### Films that contain oxygen and their calculated ionisation energy and surface energy

For 11 films that contain oxygen we calculated the ionisation energy and surface energy with PBEsol, using Quantum ESPRESSO, and the results are collected in the table below.

| crystal | crystal structure | film | ionisation energy (eV) | surface energy (J/m²) |
|---|---|---|---|---|
| ZrTiO4(100) | Pmn2_1 | 3.9 Å | 7.607 | 0.442 |
| MgV2O6(110) | C2/m | 13.0 Å | 7.465 | 0.609 |
| LaClO(100) | P4/nmm | 4.1 Å | 6.968 | 0.517 |
| TiO2(001) | Pnma | 18.1 Å | 6.649 | 0.795 |
| AlInO3(11-20) | R3m | 6.5 Å | 6.570 | 1.352 |
| PbO2(001) | rutile | 5.1 Å | 6.331 | 1.369 |
| MgZn2CdO4(010) | Amm2 | 7.9 Å | 5.595 | 2.436 |
| MgZr2O5(001) | Cmcm | 5.2 Å | 5.484 | 1.682 |
| MgZnO2(010) | Pmmn | 4.2 Å | 5.276 | 0.865 |
| SrCO3(001) | Pnma | 8.4 Å | 4.451 | 0.620 |
| HfO2(010) | P2_1/c | 10.3 Å | 3.644 | 2.725 |

The highest ionisation energy in the table belongs to ZrTiO4(100), at 7.607 eV, while HfO2(010) has the lowest, at 3.644 eV. The ionisation energy and the surface energy broadly move in opposite directions: a higher ionisation energy usually comes with a lower surface energy. PbO2(001) and SrCO3(001) run against this tendency. Although the ionisation energy of PbO2(001) is higher, 6.331 eV as against 4.451 eV, its surface energy (1.369 J/m²) is higher than that of SrCO3(001) (0.620 J/m²).